Distance to the site's neighbours and change in volume per atom of point defects in crystals that contain oxygen

Calculations with PET-MAD-S 1.6 in UPET provide the distance to the site's neighbours and change in volume per atom of 11 point defects in crystals that contain oxygen, which are given in the table below.

| crystal | crystal structure | defect | mean distance to neighbours (Å) | change in volume (%) |
|---|---|---|---|---|
| BaBiO3 | C2/m | 12.5% As | 1.893 | −2.679 |
| SrTiO3 | cubic perovskite | Ni-doped, cell of 40 atoms | 1.918 | −1.226 |
| KNbO3 | R3m | Ta-doped, cell of 35 atoms | 1.904 | −0.328 |
| K2NbSbO6 | P4/mmm | W-doped, cell of 40 atoms | 1.928 | −0.147 |
| ZnCdO2 | R3m | 14.3% Sn | 2.091 | 0.088 |
| RuWO5 | Amm2 | 5% F | 2.152 | 0.745 |
| LiInO | P4/mmm | 12.5% Mg, −1.5% biaxial strain in the (001) plane | 2.035 | 1.544 |
| KBe2BO3F2 | R32 | Ba-doped, cell of 36 atoms | 2.709 | 1.633 |
| InAgO2 | P6_3/mmc | Pb-doped, cell of 32 atoms | 2.227 | 1.850 |
| AlAgO2 | R-3m | Pb-doped, cell of 28 atoms | 2.324 | 2.604 |
| RuBiO3 | R3c | 25% Pd | 2.184 | 3.108 |

As the change in volume per atom increases, the distance to the site's neighbours mostly increases too. An exception is RuBiO3 with 25% Pd. Its change in volume per atom of 3.108 % exceeds the 1.633 % of Ba-doped KBe2BO3F2, but its distance to the site's neighbours, 2.184 Å, is smaller than that of Ba-doped KBe2BO3F2, 2.709 Å. The largest distance to the site's neighbours is found for Ba-doped KBe2BO3F2 and the smallest for BaBiO3 with 12.5% As.